# Calculated elastic constant C33 and minimum optical phonon frequency of crystals that contain bromine

For 12 crystals that contain bromine, the elastic constant C33 and minimum optical phonon frequency listed here come from calculations with PET-MAD-S 1.6, carried out in UPET.

| crystal | structure | C33 (GPa) | min. optical phonon at Γ (cm⁻¹) |
|---|---|---|---|
| KAgBr2 | P-3m1 | 44.9 | 55 |
| SrHgBr3 | R3c | 33.4 | -88 |
| Na4PBr2N | P3m1 | 44.6 | 45 |
| Mg2IBr3 | P-6m2 | 102.3 | 29 |
| RbIBr2 | P4/mmm | 31.9 | -38 |
| Cs3IBr2 | P-6m2 | 21.8 | 32 |
| NaLiBr2 | P4/mmm | 49.5 | 22 |
| KZrPBr2 | P-6m2 | 66.3 | 65 |
| Ga2SbBr | R-3m | 54.1 | -81 |
| Tl3Br2Cl | P-6m2 | 34.3 | 25 |
| NaCuBr2 | P4/mmm | 58.3 | -83 |
| K4BrCl3 | R-3m | 27.6 | 54 |

At one end of the range stands Mg2IBr3, whose elastic constant C33 of 102.3 GPa is the highest here. At the other end is Cs3IBr2, with 21.8 GPa. In this set of crystals, the elastic constant C33 does not appear to depend in any clear way on the minimum optical phonon frequency. Wherever the phonon frequencies in the table drop below zero, the negative value marks an imaginary frequency, so the structure in this form is not a stable one.